Each row gives volume per atom, formation energy, density and density of states near the Fermi level for one of 6 crystals of space group I4/mmm. The numbers were calculated with PBEsol, using VASP.

```
crystal   volume per atom (Å³)  formation energy (eV/atom)  density (g/cm³)  DOS within 0.2 eV of the Fermi level (states/eV per atom)
Al3Au                    16.18                      -0.142             7.13                                                       0.35
BaGe2P2                  23.08                      -0.337             4.96                                                       0.37
Au3IBr2                  23.44                       0.081            10.36                                                       0.41
Al6CoNi2                 14.83                      -0.389             4.21                                                       0.53
ZrV2N3                    9.84                      -1.351             6.61                                                       0.66
CoAg2                    14.66                       0.346            10.37                                                       1.06
```

CoAg2 has the highest density of states near the Fermi level here (1.06 states/eV per atom). Al3Au has the lowest (0.35 states/eV per atom). The volume per atom and the density of states near the Fermi level tend to move in opposite directions. Au3IBr2 breaks the pattern when set beside Al3Au. Its volume per atom is larger (23.44 Å³ against 16.18 Å³). Its density of states near the Fermi level, however, is higher (0.41 states/eV per atom against 0.35 states/eV per atom). Compare Al6CoNi2 and CoAg2. The volume per atom is almost equal (14.83 Å³ and 14.66 Å³). The density of states near the Fermi level is clearly different (0.53 states/eV per atom and 1.06 states/eV per atom).